# Minimum direct gaps for a set of crystals that contain antimony

Here we list minimum direct gaps for 14 crystals that contain antimony. The calculations used HSE06@PBE and were run in GPAW. Structure relaxation was done with PBEsol prior to the calculations listed here. Note on mean atomic mass: it is derived from the formula alone.

```json
[
  {"crystal": "BiSbTe2Se", "structure": "Cm", "minimum direct gap (eV)": 0.24, "mean atomic mass (u)": 133.0},
  {"crystal": "Bi2Sb2Te5S", "structure": "Cm", "minimum direct gap (eV)": 0.30, "mean atomic mass (u)": 133.2},
  {"crystal": "Rb3Sb", "structure": "P6_3/mmc", "minimum direct gap (eV)": 0.81, "mean atomic mass (u)": 94.5},
  {"crystal": "Al6Sb3As2P", "structure": "Cm", "minimum direct gap (eV)": 1.09, "mean atomic mass (u)": 59.0},
  {"crystal": "BiSbSe3", "structure": "Cc", "minimum direct gap (eV)": 1.16, "mean atomic mass (u)": 113.5},
  {"crystal": "Ga6SbAsP4", "structure": "Pm", "minimum direct gap (eV)": 1.23, "mean atomic mass (u)": 61.6},
  {"crystal": "Ga6SbAsP4", "structure": "Cm", "minimum direct gap (eV)": 1.53, "mean atomic mass (u)": 61.6},
  {"crystal": "Al4Sb3P", "structure": "P-43m", "minimum direct gap (eV)": 1.54, "mean atomic mass (u)": 63.0},
  {"crystal": "Sr2Ca2Sb2O", "structure": "Imm2", "minimum direct gap (eV)": 1.76, "mean atomic mass (u)": 73.6},
  {"crystal": "KSbS2", "structure": "C2/c", "minimum direct gap (eV)": 2.13, "mean atomic mass (u)": 56.2},
  {"crystal": "TaSbO5", "structure": "Pmma", "minimum direct gap (eV)": 2.27, "mean atomic mass (u)": 54.7},
  {"crystal": "LiZn3SbO6", "structure": "R-3c", "minimum direct gap (eV)": 3.27, "mean atomic mass (u)": 38.3},
  {"crystal": "CdSb2O6", "structure": "P-31m", "minimum direct gap (eV)": 3.61, "mean atomic mass (u)": 50.2},
  {"crystal": "AgSbF4", "structure": "Pmn2_1", "minimum direct gap (eV)": 4.36, "mean atomic mass (u)": 50.9}
]
```

- Among these crystals, the minimum direct gap of AgSbF4 is largest, at 4.36 eV. The minimum direct gap of BiSbTe2Se is smallest, at 0.24 eV.
- Sorting by mean atomic mass roughly reverses the order by minimum direct gap. Crystals with a higher mean atomic mass mostly have a smaller minimum direct gap.
- Sr2Ca2Sb2O is an exception. Its mean atomic mass is higher than that of Al6Sb3As2P (73.6 u against 59.0 u). Yet its minimum direct gap is larger: 1.76 eV against 1.09 eV.
- AgSbF4 and LiZn3SbO6 are another exception. AgSbF4 has the higher mean atomic mass (50.9 u against 38.3 u), but its minimum direct gap is larger: 4.36 eV against 3.27 eV.
- Mean minimum direct gap: 0.57 eV for the 3 crystals that contain bismuth, 2.15 eV for the others.